All values in the table below are results of calculations with PET-OMat-S+D3(BJ) in UPET. They give the defect formation energy and outward shift of the neighbours of 10 point defects in crystals that contain indium.

| crystal | crystal structure | defect | defect formation energy (eV) | mean outward shift of neighbours (Å) |
|---|---|---|---|---|
| ScAl2InO6 | R3 | Al vacancy (site 1 of 2), cell of 39 atoms | 11.882 | 0.2 |
| In2AsP | R3m | In vacancy (next to 1 As and 3 P), cell of 27 atoms | 3.770 | -0.3 |
| GaInS3 | R32 | In-on-Ga antisite, cell of 30 atoms | -0.065 | 0.1 |
| Ga3InTeSe3 | P3m1 | Ga vacancy (next to 1 Ga and 3 Se), −0.75% biaxial strain in the (0001) plane, cell of 31 atoms | 1.401 | -0.6 |
| Ga7InSe8 | P3m1 | Ga vacancy (site 4 of 7), cell of 47 atoms | 2.531 | -0.6 |
| Ga3InSe3S | P3m1 | In-on-S antisite, cell of 32 atoms | 3.066 | 0.1 |
| GaInP2 | P3m1 | In vacancy, cell of 35 atoms | 3.601 | -0.4 |
| Sc3InN4 | Cmmm | Sc vacancy (site 1 of 2), cell of 31 atoms | 9.386 | 0.1 |
| GaInCu2O4 | P-3m1 | Ga vacancy, cell of 31 atoms | 6.606 | 0.2 |
| Al2InB5N8 | I-4m2 | In-on-Al antisite, cell of 32 atoms | 4.932 | 0.2 |

The defect formation energy and the outward shift of the neighbours tend to rise together across the table. The tendency does not hold for the In vacancy in GaInP2 and the In-on-Ga antisite in GaInS3. With a defect formation energy of 3.601 eV, the In vacancy in GaInP2 exceeds the In-on-Ga antisite in GaInS3 (-0.065 eV), but the outward shift of the neighbours of the In vacancy in GaInP2, -0.4 Å, is smaller than that of the In-on-Ga antisite in GaInS3, 0.1 Å.

A mean defect formation energy of 2.857 eV is found for the 6 crystals that contain gallium, and one of 7.492 eV for the rest. With respect to the defect formation energy, the extremes are the Al vacancy in ScAl2InO6 at 11.882 eV and the In-on-Ga antisite in GaInS3 at -0.065 eV.

The energies listed are those of neutral defects, referred to the pure elements for the atoms added or removed.